This table gives the density of states near the Fermi level, formation energy, lattice parameter c and mean nearest-neighbour distance of 8 crystals of space group P-4m2 that contain ruthenium. The figures were calculated, using PBEsol within GPAW.

| crystal | DOS within 0.2 eV of the Fermi level (states/eV per atom) | formation energy (eV/atom) | c (Å) | mean nearest-neighbour distance (Å) |
|---|---|---|---|---|
| Co2Ni3Ru3 | 1.5 | 0.1318 | 7.254 | 2.52 |
| TaCo3Ru3Mo | 0.9 | -0.1223 | 7.385 | 2.62 |
| TaNbCo3Ru3 | 1.1 | -0.1888 | 7.422 | 2.62 |
| NbCo3Cu3Ru | 1.0 | 0.1706 | 7.325 | 2.56 |
| Al2RuMo5 | 0.6 | -0.2192 | 4.916 | 2.51 |
| TiTaCo3Ru3 | 1.2 | -0.2230 | 7.426 | 2.61 |
| Nb2Co3Ru3 | 1.1 | -0.1641 | 7.418 | 2.61 |
| Al2Ni2CuRu | 0.8 | 0.0307 | 5.216 | 2.39 |

The lattice parameter c and the mean nearest-neighbour distance tend to rise together: a larger lattice parameter c mostly goes with a larger mean nearest-neighbour distance. Compare TiTaCo3Ru3 with TaCo3Ru3Mo. The lattice parameter c is 7.426 Å for TiTaCo3Ru3 and 7.385 Å for TaCo3Ru3Mo, so TiTaCo3Ru3 has the larger lattice parameter c, but its mean nearest-neighbour distance is smaller: 2.61 Å against 2.62 Å. The largest lattice parameter c in the table belongs to TiTaCo3Ru3, at 7.426 Å, and the smallest to Al2RuMo5, at 4.916 Å.